**Crystals of space group C2/m, calculated minimum direct gap and formation energy**

Quantum ESPRESSO calculations with PBE give the minimum direct gap and formation energy listed here for 9 crystals of space group C2/m.

```
crystal	minimum direct gap (eV)	formation energy (eV/atom)
Pb3SeS2	0.45	-0.555
AgAu3S2	0.48	0.094
Pb2TeS	1.21	-0.389
Sc2AlGaN4	1.67	-1.198
GaBiO3	1.83	-1.326
MgV2O6	2.63	-2.472
Li2AgBr3	2.80	-1.197
LaAlSi2O7	4.36	-2.988
YAl3O6	4.46	-3.031
```

Formation energy ranges from -3.031 eV/atom for YAl3O6 to 0.094 eV/atom for AgAu3S2. Crystals with a larger minimum direct gap mostly have a lower formation energy. Compare Li2AgBr3 and GaBiO3: the minimum direct gap is larger for Li2AgBr3 (2.80 eV, against 1.83 eV), but the formation energy is higher (-1.197 eV/atom, against -1.326 eV/atom).